**Calculated surface energy and mean nearest-neighbour distance of films that contain oxygen**

This table contains calculated surface energy and mean nearest-neighbour distance for 14 films that contain oxygen. Method: SevenNet-0. Program: SevenNet.

| crystal | crystal structure | film | surface energy (J/m²) | mean nearest-neighbour distance (Å) |
|---|---|---|---|---|
| LiTaO2(11-20) | P6_3/mmc | 5.8 Å | 1.49 | 2.01 |
| TaAlO4(100) | C2/m | 11.6 Å | 1.33 | 1.87 |
| LiGaO2(11-20) | R-3m | 5.8 Å | 1.30 | 1.93 |
| LuTaO4(010) | C2/c | 10.9 Å | 1.26 | 1.94 |
| Y2O3(0001) | R-3c | 7.6 Å | 1.25 | 2.18 |
| SnO2(001) | Pbcn | 5.3 Å | 1.21 | 2.02 |
| MgZnO2(11-20) | R3m | 9.8 Å | 1.13 | 1.95 |
| CaRuO3(100) | Pnma | 5.5 Å | 0.95 | 2.00 |
| AlBiO3(11-20) | R3c | 8.1 Å | 0.91 | 1.93 |
| HfTiO4(100) | P-42_1m | 9.5 Å | 0.86 | 1.90 |
| GaInCu2O4(11-20) | P-3m1 | 4.8 Å | 0.70 | 1.88 |
| ZrTiO4(010) | Pc | 9.9 Å | 0.68 | 1.91 |
| VO2(100) | P4_2/mnm | 9.2 Å | 0.64 | 1.83 |
| SrO(001) | rock salt | 13.0 Å | 0.46 | 2.54 |

SrO(001) has the lowest surface energy in the table, at 0.46 J/m². The highest surface energy, 1.49 J/m², is found for LiTaO2(11-20). The data give no consistent trend of mean nearest-neighbour distance with surface energy. Among the 3 crystals that contain tantalum, the surface energy averages 1.36 J/m². The other crystals average 0.92 J/m².